Calculated values of the minimum direct gaps are presented for 8 crystals of two elements. The calculations were carried out with FLEUR MaX-R8.1 at the PW91 level. The geometries used here were obtained from earlier relaxations with LDA. The mean atomic mass listed in the table is obtained from the composition alone and not from the calculations.

| crystal | structure | mean atomic mass (u) | minimum direct gap (eV) |
|---|---|---|---|
| SiC | P6_3mc | 20 | 3.4 |
| AlN | wurtzite | 20 | 4.4 |
| K2O | antifluorite | 31 | 2.9 |
| K2S | antifluorite | 37 | 2.9 |
| FeS2 | Pnnm | 40 | 1.4 |
| SiGe | wurtzite | 50 | 0.5 |
| K2Se | antifluorite | 52 | 2.6 |
| AlSb | zinc blende | 74 | 1.6 |

The minimum direct gap is largest for AlN, at 4.4 eV, and smallest for SiGe, at 0.5 eV. In broad terms, the mean atomic mass tends to be lower where the minimum direct gap is larger. One exception is K2Se relative to FeS2. The minimum direct gap is 2.6 eV for K2Se and 1.4 eV for FeS2, but the mean atomic mass of K2Se, 52 u, is higher than the 40 u of FeS2. A second counter-example is provided by AlSb and SiGe, where AlSb has the larger minimum direct gap (1.6 eV and 0.5 eV, respectively) but its mean atomic mass is higher (74 u and 50 u, respectively).